Point defects in crystals that contain fluorine: maximum atomic spin moment and maximum gap near the Fermi level

In this experiment the maximum atomic spin moment and maximum gap near the Fermi level of 7 point defects in crystals that contain fluorine were computed with r2SCAN, and GPAW 26.7.0 was used for all runs. The table collects the results. Before these calculations, the crystal structures had been relaxed with PBEsol.

| crystal | crystal structure | defect | max. spin moment of an atom (μB) | max. gap near the Fermi level (eV) |
|---|---|---|---|---|
| FeOF | Pmn2_1 | O vacancy, cell of 23 atoms | 3.9 | 0.473 |
| Cs2MnF6 | Fm-3m | Cs vacancy, cell of 35 atoms | 2.6 | 3.577 |
| LiF | rock salt | Cd-doped, cell of 32 atoms | 0.3 | 5.668 |
| AlTlF4 | I4/mcm | Tl vacancy, cell of 23 atoms | 0.2 | 4.061 |
| LiNbF6 | R-3 | Cu interstitial, −2% biaxial strain in the (0001) plane, cell of 33 atoms | 0.2 | 1.234 |
| CaHF | half-Heusler | La-doped, cell of 24 atoms | 0.1 | 4.170 |
| BaF2 | fluorite | Li interstitial, cell of 25 atoms | 0.0 | 6.422 |

In most pairs of crystals, the one with the larger maximum atomic spin moment has the smaller maximum gap near the Fermi level. Compare Cd-doped LiF with the Tl vacancy in AlTlF4: although Cd-doped LiF has the larger maximum atomic spin moment, 0.3 μB as opposed to 0.2 μB, its maximum gap near the Fermi level (5.668 eV) is larger than that of the Tl vacancy in AlTlF4 (4.061 eV).